Table of density, volume per atom and density of states near the Fermi level for crystals that contain tantalum

Each row is one of 13 crystals that contain tantalum. The columns give the density, volume per atom and density of states near the Fermi level. These are calculated values, obtained with AM05 in SIESTA.

| crystal | structure | density (g/cm³) | volume per atom (Å³) | DOS within 0.2 eV of the Fermi level (states/eV per atom) |
|---|---|---|---|---|
| TaAg3 | Cu3Au type | 12.3 | 17.10 | 1.78 |
| Ta3Mo | P4/mmm | 15.6 | 16.98 | 1.08 |
| Ta2W3 | C2/m | 18.6 | 16.34 | 0.51 |
| TaNb2W5 | I4/mmm | 16.4 | 16.29 | 0.45 |
| TiTaRuW | F-43m | 14.0 | 15.27 | 0.54 |
| Ti2TaSi2 | P4/mbm | 7.4 | 14.97 | 0.43 |
| TaVRuW | F-43m | 14.5 | 14.80 | 0.63 |
| TaCu | Cmcm | 14.0 | 14.47 | 0.69 |
| Ta2GaC | P6_3/mmc | 13.2 | 13.98 | 0.37 |
| BaTaO3 | cubic perovskite | 9.0 | 13.56 | 0.23 |
| Sr2HfTaO6 | I4/m | 7.9 | 13.27 | 0.21 |
| Ta3NbN2 | P3m1 | 13.9 | 13.22 | 0.39 |
| SrTaO3 | cubic perovskite | 8.1 | 13.00 | 0.22 |

Among these crystals, the volume per atom of TaAg3 is largest, at 17.10 Å³. The volume per atom of SrTaO3 is smallest, at 13.00 Å³. As a rule of thumb, a larger volume per atom comes with a higher density of states near the Fermi level in this table. Some crystals do not follow it. One exception is TaNb2W5. It has a larger volume per atom than TaCu (16.29 Å³ against 14.47 Å³), but its density of states near the Fermi level is lower (0.45 states/eV per atom against 0.69 states/eV per atom). The 3 crystals that contain oxygen have a mean volume per atom of 13.28 Å³. The others have a mean of 15.34 Å³. A similar volume per atom does not mean a similar density of states near the Fermi level. TaAg3 and Ta3Mo have 17.10 Å³ and 16.98 Å³, but 1.78 states/eV per atom and 1.08 states/eV per atom.